Calculated density of states near the Fermi level and Fermi velocity of crystals of two elements

This section reports the density of states near the Fermi level and Fermi velocity of 12 crystals of two elements. The values were calculated with FLEUR MaX-R8.1, using LDA. Prior to these calculations, the structures had been relaxed using PBEsol. The mean atomic mass listed for each crystal is fixed by its formula rather than computed.

```
crystal  structure  DOS within 0.2 eV of the Fermi level (states/eV per atom)  mean atomic mass (u)  mean Fermi velocity (×10⁵ m/s)
SiGe2     fluorite                                                       0.50                  57.8                          11.524
InSb       WC type                                                       0.48                 118.3                          11.328
Pt2Si       I4/mmm                                                       0.25                 139.4                          10.551
WP         WC type                                                       0.38                 107.4                           6.850
LiGa         Fd-3m                                                       0.18                  38.3                           5.541
HfAl          Cmcm                                                       0.60                 102.7                           4.610
NiH      rock salt                                                       0.39                  29.9                           4.377
CoPt2       I4/mmm                                                       1.00                 149.7                           4.200
IrSi     CsCl type                                                       1.14                 110.2                           3.469
CuO       P4_2/mmc                                                       0.56                  39.8                           2.955
MnCo     CsCl type                                                       1.06                  56.9                           2.656
Ti3Ni         R-3m                                                       1.30                  50.6                           2.377
```

The Fermi velocities range from 2.377 ×10⁵ m/s for Ti3Ni to 11.524 ×10⁵ m/s for SiGe2. The Fermi velocities roughly run against the densities of states near the Fermi level, with the lower Fermi velocities found mostly among the crystals of higher density of states near the Fermi level.

Compare SiGe2 and LiGa: the density of states near the Fermi level is higher for SiGe2 (0.50 states/eV per atom against 0.18 states/eV per atom), whereas the Fermi velocity of SiGe2 is higher (11.524 ×10⁵ m/s against 5.541 ×10⁵ m/s). This does not follow the tendency. The mean Fermi velocity is 8.515 ×10⁵ m/s among the 3 crystals that contain silicon and 4.988 ×10⁵ m/s among those that do not.